Density of states near the Fermi level and Fermi velocity for crystals that contain niobium

Below are the density of states near the Fermi level and Fermi velocity of 15 crystals that contain niobium, as calculated using r2SCAN in VASP. All structures were first relaxed at the PBEsol level. Mean atomic mass is included for reference. It is set by the formula and is not a calculated quantity.

```
crystal	structure	DOS within 0.2 eV of the Fermi level (states/eV per atom)	mean atomic mass (u)	mean Fermi velocity (×10⁵ m/s)
TiNbC2	P-6m2	0.269	41.20	6.3
TiNbCN	R3m	0.326	41.70	6.6
NbVC2	P4/mmm	0.492	41.97	5.3
NbCrN2	P3m1	0.425	43.23	3.9
NbVC	P3m1	0.425	51.95	2.7
ZrNbN2	P-6m2	0.375	53.04	4.3
NbMoN2	P-3m1	0.374	54.22	6.3
NbRuCN	P-6m2	0.717	55.00	4.1
NbSiSnC	Pmm2	0.567	62.93	3.7
Nb2C	CdI2 type	0.337	65.94	3.1
NbFe	Cmmm	0.675	74.38	5.5
TiNbRu2	P4/mmm	0.670	85.73	3.8
TaNbMo2	C2/m	0.635	116.44	6.9
NbW	Cmmm	0.585	138.37	7.8
TaNbW2	C2/m	0.677	160.38	6.6
```

The highest density of states near the Fermi level belongs to NbRuCN (0.717 states/eV per atom) and the lowest to TiNbC2 (0.269 states/eV per atom). On the whole, crystals with a higher mean atomic mass also have a higher density of states near the Fermi level.

Compare Nb2C with NbVC2: mean atomic mass 65.94 u against 41.97 u, density of states near the Fermi level 0.337 states/eV per atom against 0.492 states/eV per atom. Here the higher mean atomic mass comes with a lower density of states near the Fermi level, contrary to the tendency. TiNbC2 and NbVC2 are almost level on mean atomic mass, at 41.20 u and 41.97 u, yet the density of states near the Fermi level is 0.269 states/eV per atom for the one and 0.492 states/eV per atom for the other.